The 6 crystals that contain selenium in this table are compared by effective hole mass and effective electron mass. The calculations used LDA and were run in Quantum ESPRESSO. All calculations used structures previously relaxed with r2SCAN+D3(BJ).

| crystal | structure | hole mass (mₑ) | electron mass (mₑ) |
|---|---|---|---|
| HSe | P4_12_12 | 1.61 | 0.63 |
| Al2SeS | Cm | 0.48 | 0.45 |
| WMoTe2Se2 | P-6m2 | 0.61 | 0.65 |
| In2SeS | Cm | 0.32 | 0.25 |
| MoTeSe | P-3m1 | 1.18 | 0.59 |
| MoSe2 | P6_3/mmc | 0.94 | 0.56 |

Of the crystals listed, HSe has the largest effective hole mass, 1.61 mₑ, and In2SeS has the smallest, 0.32 mₑ. Crystals with a larger effective electron mass tend to have a larger effective hole mass. The tendency does not hold for WMoTe2Se2 and MoTeSe. The effective electron mass of WMoTe2Se2, 0.65 mₑ, is larger than that of MoTeSe, 0.59 mₑ, but its effective hole mass, 0.61 mₑ, is smaller than the 1.18 mₑ of MoTeSe.